Net spin moments per atom of crystals that contain strontium

The net spin moments per atom of 8 crystals that contain strontium were calculated with r2SCAN in VASP 6.6.1, and the results are collected in the following table. All values refer to crystal structures that had been relaxed with PBE+U in an earlier step. No calculation is needed for the mean atomic mass, which follows from the composition given by the formula.

```json
[
  {"crystal": "Ba4SrV5O15 (P1)", "net moment per atom (μB)": 0.120, "mean atomic mass (u)": 45.27},
  {"crystal": "SrLiMn2F11 (I4/mcm)", "net moment per atom (μB)": 0.400, "mean atomic mass (u)": 27.56},
  {"crystal": "SrLuMn4O7 (Cc)", "net moment per atom (μB)": 0.077, "mean atomic mass (u)": 45.72},
  {"crystal": "Ba2SrV2O6 (I4/mmm)", "net moment per atom (μB)": 0.000, "mean atomic mass (u)": 50.92},
  {"crystal": "Sr3FeGe2O8 (C2/c)", "net moment per atom (μB)": 0.286, "mean atomic mass (u)": 42.28},
  {"crystal": "SrNiF4 (Cmc2_1)", "net moment per atom (μB)": 0.000, "mean atomic mass (u)": 37.05},
  {"crystal": "Sr2FeOsO6 (I4/mmm)", "net moment per atom (μB)": 0.000, "mean atomic mass (u)": 51.73},
  {"crystal": "SrLa2MnO5 (I4/mcm)", "net moment per atom (μB)": 0.000, "mean atomic mass (u)": 55.60}
]
```

Net spin moment per atom and mean atomic mass are negatively correlated in this set: crystals whose net spin moment per atom is larger mostly have a lower mean atomic mass. This does not apply to every pair. SrLuMn4O7 has a larger net spin moment per atom than SrNiF4 (0.077 μB and 0.000 μB) and nevertheless a higher mean atomic mass (45.72 u and 37.05 u).